# Computed Young's modulus and volume per atom for a set of elemental crystals

The following data cover 11 elemental crystals. For each crystal they give the Young's modulus and volume per atom, calculated with vdW-DF-cx in SIESTA.

```
crystal  structure  Young's modulus (GPa)  volume per atom (Å³)
Cu             fcc                  176.1                 11.48
W              bcc                  412.3                 15.89
Si           Pm-3m                   80.5                 16.41
Ti             fcc                  103.5                 16.85
Au             fcc                  109.0                 17.23
Au             bcc                   66.8                 17.51
Si        P6_3/mmc                  142.1                 20.60
Ge        P4_32_12                  116.1                 21.43
Se          P3_121                   59.4                 24.25
In             bcc                    8.3                 26.81
Sn        P6_3/mmc                   54.7                 35.91
```

Across the table, the Young's modulus is highest for W and lowest for In. The two values are 412.3 GPa and 8.3 GPa. The data show a tendency for the volume per atom and the Young's modulus to move in opposite directions. A crystal with a larger volume per atom mostly has a lower Young's modulus. One exception concerns Si (P6_3/mmc) and Si (Pm-3m). Of the two, Si (P6_3/mmc) has the larger volume per atom, at 20.60 Å³ compared with 16.41 Å³. Its Young's modulus of 142.1 GPa is nevertheless higher than the 80.5 GPa found for Si (Pm-3m).